## Calculated density, elastic constant C33 and elastic constant C13 of crystals of two elements

For this report I calculated the density, elastic constant C33 and elastic constant C13 of 14 crystals of two elements with MACE-MPA-0, using MACE, and the results are collected in the table.

```json
[
  {"crystal": "AuSn (NiAs type)", "density (g/cm³)": 10.990, "C33 (GPa)": 112.5, "C13 (GPa)": 56},
  {"crystal": "SiGe7 (P3m1)", "density (g/cm³)": 4.834, "C33 (GPa)": 161.7, "C13 (GPa)": 37},
  {"crystal": "Fe4Ni (R-3m)", "density (g/cm³)": 7.951, "C33 (GPa)": 321.5, "C13 (GPa)": 88},
  {"crystal": "Zr2N (rutile)", "density (g/cm³)": 6.691, "C33 (GPa)": 301.3, "C13 (GPa)": 105},
  {"crystal": "Re3P (I-42m)", "density (g/cm³)": 17.493, "C33 (GPa)": 430.3, "C13 (GPa)": 289},
  {"crystal": "NbPt3 (P6_3/mmc)", "density (g/cm³)": 17.739, "C33 (GPa)": 415.4, "C13 (GPa)": 175},
  {"crystal": "Si9C5 (R3m)", "density (g/cm³)": 3.001, "C33 (GPa)": 253.3, "C13 (GPa)": 109},
  {"crystal": "CuRu5 (P-6m2)", "density (g/cm³)": 11.501, "C33 (GPa)": 458.9, "C13 (GPa)": 161},
  {"crystal": "Ta6Co7 (R-3m)", "density (g/cm³)": 13.896, "C33 (GPa)": 368.4, "C13 (GPa)": 164},
  {"crystal": "NbN (NiAs type)", "density (g/cm³)": 8.165, "C33 (GPa)": 609.3, "C13 (GPa)": 255},
  {"crystal": "Si9C (R3m)", "density (g/cm³)": 2.373, "C33 (GPa)": 183.2, "C13 (GPa)": 51},
  {"crystal": "BaLi5 (P6/mmm)", "density (g/cm³)": 1.660, "C33 (GPa)": 19.5, "C13 (GPa)": 8},
  {"crystal": "LiNi8 (I4/mmm)", "density (g/cm³)": 8.012, "C33 (GPa)": 225.8, "C13 (GPa)": 134},
  {"crystal": "Si7C5 (P3m1)", "density (g/cm³)": 3.003, "C33 (GPa)": 320.9, "C13 (GPa)": 62}
]
```

At the top of the range for elastic constant C13 is Re3P with 289 GPa, and at the bottom is BaLi5 with 8 GPa. In general I found that a higher elastic constant C13 goes together with a higher elastic constant C33, but not in every case. An example that breaks the pattern is LiNi8 compared with Fe4Ni. Its elastic constant C13 (134 GPa) is higher than that of Fe4Ni (88 GPa), and still its elastic constant C33 (225.8 GPa) is lower than the 321.5 GPa of Fe4Ni. Likewise, NbPt3 has a higher elastic constant C13 than CuRu5 (175 GPa and 161 GPa), while the elastic constant C33 I calculated for NbPt3, 415.4 GPa, is lower than the 458.9 GPa I got for CuRu5. The mean elastic constant C13 is 65 GPa among the 4 crystals that contain silicon and 144 GPa among those that do not.